**Crystals of three elements: effective electron mass and band gap**

For 6 crystals of three elements, the effective electron mass and band gap were calculated with vdW-DF-cx in SIESTA 5.4.2. The values are given below. Geometries: relaxed earlier with r2SCAN+D3(BJ).

```
crystal	structure	electron mass (mₑ)	band gap (eV)
In6Se5S	Cm	0.088	0.452
GaInS2	P6_3mc	0.167	1.075
MgSn5O6	P4mm	0.370	0.467
Ga3InS4	P3m1	0.188	1.406
TeH8C13	P2/c	7.518	2.099
ZrMo2O8	C2/m	0.957	2.834
```

A tendency is seen for the effective electron mass to be larger in crystals whose band gap is larger. GaInS2 and MgSn5O6 run against this. GaInS2 has the larger band gap (1.075 eV against 0.467 eV), but its effective electron mass, 0.167 mₑ, is smaller than the 0.370 mₑ of MgSn5O6. The largest band gap in the table is found for ZrMo2O8 (2.834 eV), the smallest for In6Se5S (0.452 eV).